Using CP2K 2026.2 and PBE+D3, we obtained the formation energy and density of 10 crystals that contain silver, listed in the table that follows.

```
crystal    structure  formation energy (eV/atom)  density (g/cm³)
CuAg3I4        P-43m                     -0.3770             5.60
CuAg5Sn2          Pm                     -0.0024             9.62
Ag2Te         I4/mmm                      0.0272             7.63
In2CuAgS4        I-4                     -0.5809             4.83
Ca2AgGe       P4/mmm                     -0.5370             4.50
Ag2IBr          Imm2                     -0.4496             6.65
CuAg2Sb       Pmn2_1                      0.0354             9.19
InAg       CsCl type                      0.0214             8.82
Ag2IBr          Imma                     -0.4515             6.66
Ag2AuCl3       P-3m1                     -0.3027             6.79
```

At the top end of the density values sits CuAg5Sn2 with 9.62 g/cm³. At the bottom end is Ca2AgGe with 4.50 g/cm³. Crystals with a higher density mostly show a higher formation energy too, although not every pair need follow this. CuAg5Sn2 and Ag2Te run against this pattern. CuAg5Sn2 has the higher density (9.62 g/cm³ vs. 7.63 g/cm³), and still its formation energy, -0.0024 eV/atom, is lower than the 0.0272 eV/atom found for Ag2Te.